# Table of density and basal-plane lattice thermal conductivity at 300 K for crystals of space group P3m1 that contain tellurium

For 7 crystals of space group P3m1 that contain tellurium, we calculated the density and basal-plane lattice thermal conductivity at 300 K with r2SCAN, using the unnamed code, and collect the results in the following table.

| crystal | density (g/cm³) | basal-plane lattice thermal conductivity at 300 K (W/(m K)) |
|---|---|---|
| MgZn2Te3 | 4.921 | 11.35 |
| Mg2Zn2TeS3 | 3.577 | 7.31 |
| MgCd2Te3 | 5.032 | 5.92 |
| Zn2CdTe3 | 5.641 | 5.85 |
| MgCd3Te2Se2 | 5.087 | 5.13 |
| Cd4Te2SeS | 5.459 | 3.68 |
| MgHg2Te3 | 6.408 | 1.63 |

The highest density in the table belongs to MgHg2Te3, with 6.408 g/cm³, and the lowest density to Mg2Zn2TeS3, with 3.577 g/cm³. In most cases, a higher basal-plane lattice thermal conductivity at 300 K goes together with a lower density. MgZn2Te3 is an exception to this trend: its basal-plane lattice thermal conductivity at 300 K is higher than that of Mg2Zn2TeS3 (11.35 W/(m K) against 7.31 W/(m K)), yet its density is higher (4.921 g/cm³ against 3.577 g/cm³). The series MgZn2Te3 4.921 g/cm³, MgCd2Te3 5.032 g/cm³, MgHg2Te3 6.408 g/cm³ differs in a single element, taken from successive rows of one group, and the density grows steadily along it. If the table is split into the 3 crystals that contain zinc and the others, the mean density is 4.713 g/cm³ for the first group and 5.497 g/cm³ for the second.